## Band gaps for a set of crystals of space group P-1

We calculate the band gaps of 11 crystals of space group P-1 with PBE, using GPAW 26.7.0, and collect the values in the table below. We take the mean atomic mass directly from the formula rather than from the calculations.

| crystal | band gap (eV) | mean atomic mass (u) |
|---|---|---|
| Bi3SbO7 | 2.2 | 78.24 |
| CaV4CuO12 | 0.7 | 27.74 |
| ZrHfCoP | 0.0 | 89.91 |
| TaNbMo2O8 | 0.0 | 49.48 |
| MgZnO2 | 2.0 | 30.42 |
| RuP4 | 1.1 | 44.99 |
| CaAs2H4O8 | 3.8 | 21.46 |
| MgAs2H4O8 | 3.5 | 20.41 |
| TaNbMo2As4 | 0.0 | 95.68 |
| SrAs2H4O8 | 3.8 | 24.63 |
| TiWMoSnS8 | 0.0 | 58.57 |

Of the crystals in the table, 3 contain hydrogen. Their mean band gap is 3.7 eV, that of the others 0.8 eV. On the whole, the band gap falls as the mean atomic mass rises, with some exceptions. The tendency does not hold for Bi3SbO7 and CaV4CuO12. With 78.24 u against 27.74 u, Bi3SbO7 has the higher mean atomic mass, yet its band gap is larger: 2.2 eV against 0.7 eV.